Calculated values of substitution energy and maximum atomic spin moment are tabulated for 11 point defects in crystals that contain oxygen. The method is r2SCAN and the program VASP 6.6.1.

| crystal | crystal structure | defect | substitution energy (eV) | max. spin moment of an atom (μB) |
|---|---|---|---|---|
| SrTiO3 | I4/mcm | Ba-doped, cell of 40 atoms | 10.7 | 0.28 |
| BeO | P4_2/mnm | H-doped, cell of 64 atoms | 9.3 | 0.15 |
| ZrHf3O8 | P-42m | In-doped, cell of 48 atoms | 8.3 | 0.04 |
| Ga4CdO7 | C2/c | Hg-doped, cell of 24 atoms | 6.4 | 0.45 |
| Sr3V2O8 | R-3m | Rb-doped, cell of 52 atoms | 5.7 | 0.07 |
| Mg2ZnO3 | P2/m | Au-doped, cell of 48 atoms | 5.4 | 0.48 |
| ZnCdO2 | P3m1 | N-doped, cell of 32 atoms | 4.7 | 0.37 |
| MgSb2O6 | P4_2/mnm | N-doped, cell of 36 atoms | 4.6 | 0.62 |
| V2O3 | R-3c | N-doped, cell of 40 atoms | 2.8 | 1.90 |
| MoO3 | P2_1/c | Lu-doped, cell of 32 atoms | 2.5 | 0.74 |
| BaFeO3 | P6_3/mmc | Co-doped, cell of 30 atoms | 0.9 | 3.84 |

There is a general tendency for the maximum atomic spin moment to decrease as the substitution energy increases. Ba-doped SrTiO3 and In-doped ZrHf3O8 go against this: Ba-doped SrTiO3 has the higher substitution energy (10.7 eV against 8.3 eV), yet its maximum atomic spin moment is larger (0.28 μB against 0.04 μB). Ba-doped SrTiO3 has the highest substitution energy in the table (10.7 eV) and Co-doped BaFeO3 the lowest (0.9 eV). All defects are taken as neutral, with energies referred to the pure elements for the atoms exchanged.